# A computational survey of electron affinity, band gap and ionisation energy in films that contain oxygen

Using SIESTA at the vdW-DF-cx level, we have calculated the electron affinity, band gap and ionisation energy of 9 films that contain oxygen. The results are collected in the table below. The calculations employ structures relaxed in advance with PBEsol.

| crystal | crystal structure | film | electron affinity (eV) | band gap (eV) | ionisation energy (eV) |
|---|---|---|---|---|---|
| La2O3(001) | P-3m1 | 18.1 Å | 1.509 | 3.920 | 5.43 |
| ZrTiO4(001) | P2_1 | 10.1 Å | 1.528 | 2.687 | 4.21 |
| ZrHfO4(110) | I4_1/a | 3.6 Å | 2.367 | 3.644 | 6.01 |
| In2Ag3BiO6(010) | C2/m | 10.2 Å | 3.486 | 1.600 | 5.09 |
| HfTiO4(010) | P2_12_12 | 5.1 Å | 3.607 | 2.992 | 6.60 |
| HfO2(001) | Pbca | 15.1 Å | 3.828 | 3.307 | 7.13 |
| TaVO5(010) | P2_1/m | 3.7 Å | 4.826 | 1.809 | 6.63 |
| HfSiO4(110) | F-43m | 8.7 Å | 4.845 | 0.825 | 5.67 |
| Al4GeO8(001) | C2/m | 7.6 Å | 4.987 | 1.732 | 6.72 |

In broad terms, the band gap tends to be smaller where the electron affinity is larger. HfO2(001) and ZrTiO4(001) run counter to this tendency. The electron affinity of HfO2(001) (3.828 eV) exceeds that of ZrTiO4(001) (1.528 eV), whereas the band gap of HfO2(001) (3.307 eV) is larger than that of ZrTiO4(001) (2.687 eV). A further exception is found for TaVO5(010) and In2Ag3BiO6(010): TaVO5(010) has the larger electron affinity of the two (4.826 eV against 3.486 eV), yet its band gap (1.809 eV) is larger than that of In2Ag3BiO6(010) (1.600 eV). The band gap is largest for La2O3(001), at 3.920 eV, and smallest for HfSiO4(110), at 0.825 eV.